Survey of volume per atom and density in crystals that contain nickel

Calculations with PET-MAD-S 1.6 in UPET 0.3.1 gave the volume per atom and density of the 9 crystals that contain nickel shown below. Unlike the other columns, the mean atomic mass requires no calculation, only the formula.

<table>
<tr><th>crystal</th><th>structure</th><th>volume per atom (Å³)</th><th>mean atomic mass (u)</th><th>density (g/cm³)</th></tr>
<tr><td>MgAlNi6C2</td><td>P4/mmm</td><td>10.678</td><td>42.7</td><td>6.648</td></tr>
<tr><td>Al2NiRu</td><td>Heusler</td><td>12.465</td><td>53.4</td><td>7.118</td></tr>
<tr><td>Ni3IrSi3Ge</td><td>Pm</td><td>12.946</td><td>65.6</td><td>8.421</td></tr>
<tr><td>HfNiSi2</td><td>Pmma</td><td>14.697</td><td>73.3</td><td>8.286</td></tr>
<tr><td>ZrNiGe</td><td>Pnma</td><td>15.598</td><td>74.2</td><td>7.897</td></tr>
<tr><td>NiCuRu</td><td>I4mm</td><td>11.919</td><td>74.4</td><td>10.371</td></tr>
<tr><td>GaNi2Sb</td><td>Pmn2_1</td><td>14.958</td><td>77.2</td><td>8.572</td></tr>
<tr><td>ZnNiSb</td><td>half-Heusler</td><td>16.981</td><td>81.9</td><td>8.013</td></tr>
<tr><td>TaNi2</td><td>I4/mmm</td><td>12.919</td><td>99.4</td><td>12.782</td></tr>
</table>

A higher mean atomic mass generally goes with a higher density. Compare ZrNiGe and Ni3IrSi3Ge. The mean atomic mass is higher for ZrNiGe (74.2 u) than for Ni3IrSi3Ge (65.6 u), while the density is lower for ZrNiGe (7.897 g/cm³) than for Ni3IrSi3Ge (8.421 g/cm³). Density is the mean atomic mass over the volume per atom. The atoms of ZrNiGe are heavier, but its volume per atom, 15.598 Å³, exceeds that of Ni3IrSi3Ge, 12.946 Å³, by enough to make ZrNiGe the less dense crystal.